### The minimum direct gap and ionisation energy of films with (10-10) faces

In this example, GPAW and HSE06@PBE were used to calculate the minimum direct gap and ionisation energy for 11 films with (10-10) faces, and the results are collected in the table below. As a preparation step, all crystal structures were relaxed with r2SCAN.

| crystal | crystal structure | film | minimum direct gap (eV) | ionisation energy (eV) |
|---|---|---|---|---|
| SiO2(10-10) | R32 | 4.6 Å | 5.7 | 8.450 |
| MgS(10-10) | wurtzite | 13.9 Å | 4.3 | 7.076 |
| AlInO3(10-10) | P6_3/mmc | 8.5 Å | 3.1 | 6.953 |
| ZnS(10-10) | wurtzite | 13.1 Å | 3.4 | 6.788 |
| CsCdBr3(10-10) | P6_3/mmc | 6.6 Å | 4.3 | 6.510 |
| ZnSe(10-10) | wurtzite | 14.0 Å | 2.6 | 6.332 |
| CdSe(10-10) | wurtzite | 7.5 Å | 2.1 | 6.257 |
| YAuO2(10-10) | P6_3/mmc | 9.2 Å | 3.5 | 5.833 |
| GaP(10-10) | wurtzite | 6.6 Å | 2.4 | 5.761 |
| AlAs(10-10) | wurtzite | 14.0 Å | 2.4 | 5.715 |
| GaAs(10-10) | wurtzite | 6.9 Å | 1.8 | 5.337 |

As a general pattern, the ionisation energy tends to be higher where the minimum direct gap is larger. Some crystals may not follow it. Exceptions do occur, such as CsCdBr3(10-10) compared with AlInO3(10-10). With 4.3 eV against 3.1 eV, CsCdBr3(10-10) has the larger minimum direct gap, but its ionisation energy (6.510 eV) is lower than that of AlInO3(10-10) (6.953 eV). Looking down the column, SiO2(10-10) has the largest minimum direct gap in the table (5.7 eV), while GaAs(10-10) has the smallest (1.8 eV).